We collect here the density of states near the Fermi level and change in volume per atom of 9 point defects in crystals that contain tungsten. LDA calculations in GPAW 26.7.0 provide every value.

<table>
<tr><th>crystal</th><th>crystal structure</th><th>defect</th><th>DOS within 0.4 eV of the Fermi level (states/eV per atom)</th><th>change in volume (%)</th></tr>
<tr><td>TiAlWC</td><td>P-3m1</td><td>25% Zn</td><td>0.42</td><td>−0.27</td></tr>
<tr><td>HfWN2</td><td>P-6m2</td><td>25% O</td><td>0.38</td><td>1.34</td></tr>
<tr><td>Al10WMo</td><td>P312</td><td>Pb-doped, cell of 36 atoms</td><td>0.20</td><td>2.02</td></tr>
<tr><td>VCrWN3</td><td>P3m1</td><td>16.7% C</td><td>0.48</td><td>0.32</td></tr>
<tr><td>W2Si3C5</td><td>P3m1</td><td>20% N</td><td>0.40</td><td>−2.07</td></tr>
<tr><td>NbWSe4</td><td>P-6m2</td><td>25% Cl</td><td>0.68</td><td>−3.55</td></tr>
<tr><td>WMo</td><td>CsCl type</td><td>25% Pb</td><td>0.92</td><td>5.09</td></tr>
<tr><td>WMoSi3Ge</td><td>P4mm</td><td>16.7% Zn, +2% biaxial strain in the (001) plane</td><td>0.38</td><td>1.38</td></tr>
<tr><td>W</td><td>bcc</td><td>6.25% Mo</td><td>0.49</td><td>−0.16</td></tr>
</table>

At the top of the range in density of states near the Fermi level stands WMo with 25% Pb with 0.92 states/eV per atom. At the bottom stands Pb-doped Al10WMo with 0.20 states/eV per atom. Knowing the change in volume per atom of a crystal here tells little about its density of states near the Fermi level.